# The density, lattice parameter a, maximum zone-centre phonon frequency without LO shift and band gap of crystals with the zinc-blende structure

For 6 crystals with the zinc-blende structure, the density, lattice parameter a, maximum zone-centre phonon frequency without LO shift and band gap were calculated with PBE+D3 in SIESTA. The values are collected in the following table.

| crystal | density (g/cm³) | a (Å) | max. phonon at Γ, no LO shift (cm⁻¹) | band gap (eV) |
|---|---|---|---|---|
| GaSb | 5.33 | 6.20 | 220.8 | 0.0 |
| HgSe | 7.82 | 6.19 | 146.3 | 0.0 |
| CdS | 4.83 | 5.84 | 248.1 | 1.3 |
| AlAs | 3.60 | 5.73 | 358.8 | 1.6 |
| MgS | 2.03 | 5.69 | 337.4 | 3.5 |
| ZnO | 5.56 | 4.60 | 399.2 | 0.9 |

The lattice parameter a and the maximum zone-centre phonon frequency without LO shift tend to move in opposite directions: where the lattice parameter a is larger, the maximum zone-centre phonon frequency without LO shift is mostly lower. GaSb and HgSe run against this tendency. GaSb has the larger lattice parameter a of the two (6.20 Å and 6.19 Å), while its maximum zone-centre phonon frequency without LO shift is higher (220.8 cm⁻¹ and 146.3 cm⁻¹).